Comparison of maximum shift of a host atom and outward shift of the neighbours across point defects in crystals that contain iron

Calculations with MACE-MPA-0 in MACE 0.3.16 were carried out for 12 point defects in crystals that contain iron, and the resulting maximum shift of a host atom and outward shift of the neighbours are tabulated below.

```
crystal     crystal structure                                            defect  max. shift of a host atom (Å)  mean outward shift of neighbours (Å)
SrFe2P4O14                P-1  Fe-on-P antisite (site 2 of 2), cell of 42 atoms                           0.51                                  0.18
KFe2As2                I4/mmm               As-on-Fe antisite, cell of 25 atoms                           0.28                                  0.10
Al3Ga3Fe2                P2/m        Ga vacancy (site 1 of 3), cell of 31 atoms                           0.26                                  0.04
YAl8Fe4                I4/mmm       Al vacancy (14-fold site), cell of 25 atoms                           0.20                                 −0.01
BaAl9Fe2               P6/mmm                      Fe vacancy, cell of 23 atoms                           0.14                                  0.00
FeCu2SnSe4              I-42m                      Sn vacancy, cell of 31 atoms                           0.13                                 −0.09
GaFe3Ge2               P6/mmm                      Ge vacancy, cell of 35 atoms                           0.10                                  0.00
FeCo                   P2_1/m                      Fe vacancy, cell of 31 atoms                           0.10                                 −0.07
Fe2Co3                 I4/mmm       Co vacancy (14-fold site), cell of 24 atoms                           0.09                                 −0.02
Fe3CoNi8                 Cmmm        Ni vacancy (site 1 of 3), cell of 23 atoms                           0.06                                 −0.03
Fe                        fcc                      Fe vacancy, cell of 26 atoms                           0.02                                 −0.02
FeNi3              Cu3Au type                      Fe vacancy, cell of 31 atoms                           0.02                                 −0.02
```

If the crystals are compared pairwise, the one with the larger maximum shift of a host atom mostly also has the larger outward shift of the neighbours. If the Sn vacancy in FeCu2SnSe4 is compared with the Fe vacancy in Fe, the tendency is seen to be reversed. The maximum shift of a host atom of the Sn vacancy in FeCu2SnSe4 (0.13 Å) is larger than that of the Fe vacancy in Fe (0.02 Å), whereas its outward shift of the neighbours (−0.09 Å) is smaller than that of the Fe vacancy in Fe (−0.02 Å).